# Crystals of three elements: density and bulk modulus

For 9 crystals of three elements, the density and bulk modulus were calculated with PBE, using the unnamed code, and the results are collected in the following table. Because volumes from PBE are usually slightly larger than measured values, the densities derived from them are usually slightly too low.

```
crystal	structure	density (g/cm³)	bulk modulus (GPa)
YPtSb	half-Heusler	9.3	96
TaAlB4	Pmmm	7.9	243
NbAu3Se4	P-43m	7.2	31
Ge2SnN4	R3m	6.6	186
In4As3P	P-43m	5.2	51
Ti2AlN3	C2/m	4.9	262
MgMnTe2	P-4m2	4.3	36
Sr3AlN3	P6_3/m	4.0	56
YAlP2	P3m1	2.9	60
```

No clear connection between the bulk modulus and the density can be seen among these crystals. The density ranges from 2.9 g/cm³ for YAlP2 to 9.3 g/cm³ for YPtSb.